# A table of maximum gap near the Fermi level and maximum atomic spin moment for point defects in crystals that contain oxygen

The maximum gap near the Fermi level and maximum atomic spin moment shown for these 8 point defects in crystals that contain oxygen are calculated values, obtained with DD-PBE0 in the unnamed code. These calculations start from structures that had already been relaxed with r2SCAN.

\begin{tabular}{lrrrr}
\hline
crystal & crystal structure & defect & max. gap near the Fermi level (eV) & max. spin moment of an atom (μB) \\
\hline
WO3 & P4/nmm & Rh-doped, cell of 32 atoms & 0.8 & 0.948 \\
MgVO3 & Cmcm & Fe-doped, cell of 40 atoms & 2.3 & 3.818 \\
Ca2Sn3O8 & C2/m & Ga-doped, cell of 26 atoms & 3.7 & 0.236 \\
BaCu2O2 & I4\_1/amd & Cd-doped, cell of 30 atoms & 1.2 & 0.134 \\
Sc2O3 & C2/m & Cd-doped, cell of 45 atoms & 4.4 & 0.311 \\
GeO2 & rutile & V-doped, cell of 24 atoms & 4.0 & 0.873 \\
YGaO3 & Pnma & Cd-doped, cell of 40 atoms & 4.3 & 0.224 \\
BiFeO3 & R3c & Au-doped, cell of 40 atoms & 1.4 & 3.811 \\
\hline
\end{tabular}

The largest maximum gap near the Fermi level in the table belongs to Cd-doped Sc2O3, at 4.4 eV, and the smallest maximum gap near the Fermi level to Rh-doped WO3, at 0.8 eV. No clear link between maximum atomic spin moment and maximum gap near the Fermi level emerges from these rows.